Calculations with PBE in GPAW supplied the maximum zone-centre phonon frequency without LO shift, effective electron mass, minimum direct gap and mean nearest-neighbour distance shown for the 20 crystals of four elements in this table.

| crystal | structure | max. phonon at Γ, no LO shift (cm⁻¹) | electron mass (mₑ) | minimum direct gap (eV) | mean nearest-neighbour distance (Å) |
|---|---|---|---|---|---|
| SrAgSeBr | P4/nmm | 163.8 | 0.19 | 0.711 | 2.95 |
| KNa2SbBr6 | P4/m | 256.4 | 0.19 | 0.882 | 2.94 |
| NbGeAsO6 | P312 | 696.7 | 0.60 | 0.898 | 1.95 |
| KTaAg2S4 | I-42m | 417.2 | 0.53 | 1.250 | 2.48 |
| KNa2SbCl6 | P4/m | 332.4 | 0.26 | 1.266 | 2.78 |
| TaAlGe2O6 | P4/mmm | 774.7 | 0.26 | 1.314 | 2.03 |
| NaBiTeSe | R3m | 147.1 | 0.15 | 1.329 | 3.05 |
| AlAgSeS | I2_12_12_1 | 406.4 | 0.17 | 1.475 | 2.40 |
| K2CuBiBr6 | Fm-3m | 170.0 | 0.28 | 1.482 | 2.92 |
| ScTaGe2O6 | Fm-3m | 882.0 | 0.29 | 1.623 | 2.16 |
| SiGe2SnO8 | P2 | 782.4 | 0.23 | 1.853 | 1.86 |
| K2CdSiSe4 | I-4 | 394.7 | 0.28 | 1.996 | 2.62 |
| BaNbAsO6 | P312 | 707.0 | 0.67 | 2.038 | 1.99 |
| Ba2HfPbO6 | Fm-3m | 726.4 | 0.31 | 2.059 | 2.28 |
| Mg2TaAlO6 | P4/mmm | 821.8 | 0.33 | 2.561 | 2.00 |
| Mg2TiSnO6 | P4mm | 821.1 | 0.58 | 2.675 | 1.93 |
| Sr2ZrSnO6 | P4/mbm | 765.4 | 0.37 | 2.803 | 2.19 |
| LaTaGe2O8 | I-4m2 | 857.9 | 0.42 | 2.931 | 1.87 |
| CsRb3H2Br2 | I4/mmm | 374.2 | 0.55 | 3.008 | 3.38 |
| Ca2TiSnO6 | Pmm2 | 757.3 | 1.31 | 3.233 | 2.03 |

There is a broad tendency for the mean nearest-neighbour distance to move opposite to the maximum zone-centre phonon frequency without LO shift, so that a higher maximum zone-centre phonon frequency without LO shift mostly comes with a smaller mean nearest-neighbour distance. Compare ScTaGe2O6 with NbGeAsO6. The former has the higher maximum zone-centre phonon frequency without LO shift, 882.0 cm⁻¹ against 696.7 cm⁻¹, but its mean nearest-neighbour distance is larger, 2.16 Å against 1.95 Å. A similar exception holds for Sr2ZrSnO6 compared with BaNbAsO6: with 765.4 cm⁻¹ against 707.0 cm⁻¹, Sr2ZrSnO6 has the higher maximum zone-centre phonon frequency without LO shift, but its mean nearest-neighbour distance is larger, at 2.19 Å as opposed to 1.99 Å for BaNbAsO6. Of the crystals in the table, ScTaGe2O6 has the highest maximum zone-centre phonon frequency without LO shift, at 882.0 cm⁻¹, and NaBiTeSe has the lowest, at 147.1 cm⁻¹. Separating out the 11 crystals that contain oxygen gives a mean maximum zone-centre phonon frequency without LO shift of 781.2 cm⁻¹ for that group and 295.8 cm⁻¹ for the remainder.